**Table of density of states near the Fermi level and density for crystals of space group R32**

The table lists 8 crystals of space group R32 together with their density of states near the Fermi level and density, as calculated with r2SCAN in the unnamed code. The mean atomic mass is given by the formula of each crystal and is not an output of the calculations.

```
crystal    DOS within 0.2 eV of the Fermi level (states/eV per atom)  mean atomic mass (u)  density (g/cm³)
TiAl5                                                          0.430                    30             3.17
TaAl5                                                          0.196                    53             5.48
LaTi2BiO6                                                      0.415                    54             7.35
Nb3Al2Mo3                                                      0.931                    78             7.93
Al2Ru3Mo3                                                      0.738                    81             9.23
Ti3W3Sb2                                                       0.426                   117            11.66
W3P2C                                                          0.396                   104            13.17
Hf3W3Sb2                                                       0.394                   166            14.88
```

On the whole, the density follows the mean atomic mass upward, although some crystals may not fit the trend. Ti3W3Sb2 and W3P2C go against this. The mean atomic mass of Ti3W3Sb2 is higher (117 u versus 104 u), but its density, 11.66 g/cm³, is lower than the 13.17 g/cm³ of W3P2C. Why is Ti3W3Sb2 less dense than W3P2C when its atoms are heavier? They are spread out more, at 16.71 Å³ per atom compared with 13.14 Å³. Density is mean atomic mass over volume per atom, so the larger volume settles it. Splitting the table, we find a mean density of 13.24 g/cm³ for the 3 crystals that contain tungsten and 6.63 g/cm³ for the others. None of the other crystals reaches the density of Hf3W3Sb2, which is 14.88 g/cm³, and none goes below that of TiAl5, which is 3.17 g/cm³.